Calculations with BLYP in VASP gave the net spin moments per atom shown here for 8 crystals that contain oxygen. Lattice parameters and atomic positions come from an earlier relaxation with r2SCAN. Unlike the other quantities, the mean atomic mass requires no calculation beyond the formula.

```
crystal           net moment per atom (μB)  mean atomic mass (u)
Ti3WO8 (Immm)                         0.08                  38.0
LaAl2RuO6 (R32)                       0.50                  39.0
V3IrO8 (C2/m)                         0.15                  39.4
HfTi2MoO8 (Cmmm)                      0.17                  41.5
HfTi2WO8 (Cmmm)                       0.15                  48.8
TiTa2CrO8 (Imm2)                      0.32                  49.1
TaCrO4 (I4_1md)                       0.50                  49.5
Ir3WO8 (Immm)                         0.00                  74.0
```

In this set, the mean atomic mass shows no clear dependence on the net spin moment per atom. For the 3 entries that contain tungsten, the mean net spin moment per atom is 0.08 μB, compared with 0.33 μB for all other entries.